### Work function and density of states near the Fermi level in films with (10-10) faces

The table lists work function and density of states near the Fermi level for 7 films with (10-10) faces. All values were calculated with LDA in CP2K 2026.2. Each crystal structure was first relaxed with PBE, then used in these calculations.

\begin{tabular}{lrrrr}
\hline
crystal & crystal structure & film & work function (eV) & DOS within 0.2 eV of the Fermi level (states/eV per atom) \\
\hline
Sc2Pb(10-10) & P6\_3/mmc & 13.3 Å & 3.795 & 1.61 \\
LaZnNi(10-10) & P-62m & 18.9 Å & 2.994 & 0.77 \\
V3CN2(10-10) & P-3m1 & 10.1 Å & 4.644 & 0.75 \\
TiO(10-10) & P-62m & 11.6 Å & 3.595 & 0.63 \\
Zr2CN(10-10) & R-3m & 5.7 Å & 4.089 & 0.60 \\
VMoN2(10-10) & P6\_3/mmc & 9.7 Å & 5.118 & 0.57 \\
CrSb(10-10) & NiAs type & 10.4 Å & 5.035 & 0.46 \\
\hline
\end{tabular}

Work function and density of states near the Fermi level tend to move in opposite directions. Where the work function is larger, the density of states near the Fermi level is mostly lower. Take Sc2Pb(10-10) and LaZnNi(10-10). Sc2Pb(10-10) has the larger work function, 3.795 eV against 2.994 eV. But its density of states near the Fermi level is higher, 1.61 states/eV per atom against 0.77 states/eV per atom. The 3 crystals that contain nitrogen have a mean work function of 4.617 eV. The others average 3.855 eV.